# Computed change in volume per atom and substitution energy for point defects in crystals that contain tungsten

Here are 13 point defects in crystals that contain tungsten, each with its change in volume per atom and substitution energy as calculated with PBE+D3(BJ) in VASP.

| crystal | crystal structure | defect | change in volume (%) | substitution energy (eV) |
|---|---|---|---|---|
| WSnSe2S2 | P3m1 | V-doped, cell of 24 atoms | -1.37 | -0.55 |
| NbWTe2Se2 | P3m1 | V-doped, cell of 24 atoms | -0.28 | -0.45 |
| NbW3Se8 | Pmm2 | Mo-doped, cell of 24 atoms | -0.05 | -0.39 |
| W2SnS6 | P3m1 | Se-doped, cell of 36 atoms | 0.53 | 0.43 |
| W3MoTe2Se6 | Pmm2 | I-doped, cell of 24 atoms | -0.43 | 0.72 |
| WMoSe2S2 | Pm | As-doped, cell of 24 atoms | -1.35 | 1.40 |
| WMoTeS3 | P3m1 | Br-doped, +3% biaxial strain in the (0001) plane, cell of 24 atoms | 0.38 | 1.57 |
| TaWSe4 | P-6m2 | Sb-doped, cell of 24 atoms | 0.21 | 1.97 |
| W4Se7S | P3m1 | Fe-doped, cell of 36 atoms | -0.56 | 2.09 |
| W4Te3Se5 | P3m1 | Ga-doped, cell of 36 atoms | 0.99 | 2.73 |
| NbW3S8 | P-6m2 | Sb-doped, cell of 36 atoms | 1.57 | 2.82 |
| ZrW3S8 | P-6m2 | Bi-doped, cell of 36 atoms | 2.41 | 2.88 |
| WMoSe3S | P3m1 | Ga-doped, cell of 36 atoms | 1.20 | 3.76 |

The change in volume per atom is largest for Bi-doped ZrW3S8 (2.41 %) and smallest for V-doped WSnSe2S2 (-1.37 %). Ordering the crystals by rising substitution energy puts them roughly in order of rising change in volume per atom too. Fe-doped W4Se7S and Se-doped W2SnS6 go against this. Fe-doped W4Se7S has the higher substitution energy (2.09 eV against 0.43 eV), yet its change in volume per atom is smaller (-0.56 % against 0.53 %). The mean change in volume per atom is -0.18 % among the 9 crystals that contain selenium and 1.22 % among the others. The defects are neutral. Their energies are for atoms exchanged with the pure elements.